**Films with (010) faces: mean nearest-neighbour distance and work function**

We calculated the mean nearest-neighbour distance and work function of 9 films with (010) faces with PBE, using VASP. The values are collected below.

```
crystal         crystal structure                    film  mean nearest-neighbour distance (Å)  work function (eV)
TiTa3NbC5(010)               Imm2                   6.7 Å                                 2.16               3.507
Co4Pd(010)                   Immm                   3.5 Å                                 2.39               4.571
TiMoP2(010)                  Imm2                   8.3 Å                                 2.42               4.575
VNi2(010)                       –   7 Å, V at the surface                                 2.48               4.493
Sc2Pt3Si2(010)               Pbam                   4.4 Å                                 2.53               3.779
GaAu(010)                    Pnma                   3.7 Å                                 2.69               4.552
TiNbAl6(010)                 C2/m                   9.6 Å                                 2.71               4.349
NbW2(010)                    Fmmm                   9.1 Å                                 2.73               4.619
Ga2GeSn3(010)                   –  8 Å, Ga at the surface                                 2.78               4.007
```

At the two ends of the mean nearest-neighbour distance range are Ga2GeSn3(010), with 2.78 Å, and TiTa3NbC5(010), with 2.16 Å. The work function varies without a clear pattern when the crystals are ordered by mean nearest-neighbour distance.